The following values of the bulk modulus, Debye temperature, shear modulus and longitudinal speed of sound refer to 11 crystals that contain silicon and were obtained from PET-MAD-S 1.6 calculations performed with UPET 0.3.1.

```
crystal,structure,bulk modulus (GPa),elastic Debye temperature (K),shear modulus (GPa),longitudinal speed of sound (km/s)
Mo2Si3Ge,Amm2,184,677,173,7.7
SiGeSnN4,Pm,149,518,67,6.9
WMoSiGe,P3m1,202,487,139,6.1
Zr2HfTiSi4,P2_1,134,483,91,6.3
Hf3Ti3Si4,Amm2,125,434,90,5.6
TiMoSi2,Pmmm,151,418,54,6.2
SiGe,I-4m2,77,415,48,6.0
Si2Ge3Sn,Cmc2_1,68,354,44,5.2
TaSi4Ge4C,Cm,88,335,37,5.2
SiGe6Sn5,P31m,54,267,32,4.2
CuAu3Si4,P2/m,122,228,28,4.1
```

At the upper end of the shear modulus values stands Mo2Si3Ge, with 173 GPa. At the lower end stands CuAu3Si4, with 28 GPa. A tendency can be seen for the shear modulus to be higher in those crystals whose Debye temperature is higher.

SiGeSnN4 and Zr2HfTiSi4 illustrate that the relation is not strict: SiGeSnN4 has the higher Debye temperature of the two (518 K against 483 K), yet the lower shear modulus (67 GPa against 91 GPa). For the subset of 3 crystals that contain molybdenum, the average shear modulus amounts to 122 GPa, whereas the other crystals give an average of 55 GPa.